Numerical experiment: volume per atom and elastic constant C11 of crystals with the Heusler structure

The following table gives the volume per atom and elastic constant C11 of 8 crystals with the Heusler structure. The values are results of PBEsol calculations carried out in GPAW.

```
crystal  volume per atom (Å³)  C11 (GPa)
Ca2LiIn                 27.69       45.9
Fe2ReSi                 11.75      307.4
CaCdPd2                 18.34       87.4
Li2CdSn                 18.13       47.6
TiNi2Sn                 13.74      196.7
AlFe2W                  12.24      294.2
FeRu2Sn                 14.53      318.7
Ni2AgGe                 12.73      182.5
```

On the whole, the elastic constant C11 is lower where the volume per atom is larger. A departure from this is found for FeRu2Sn and AlFe2W. Although the volume per atom of FeRu2Sn is larger (14.53 Å³ versus 12.24 Å³), its elastic constant C11 is higher (318.7 GPa versus 294.2 GPa).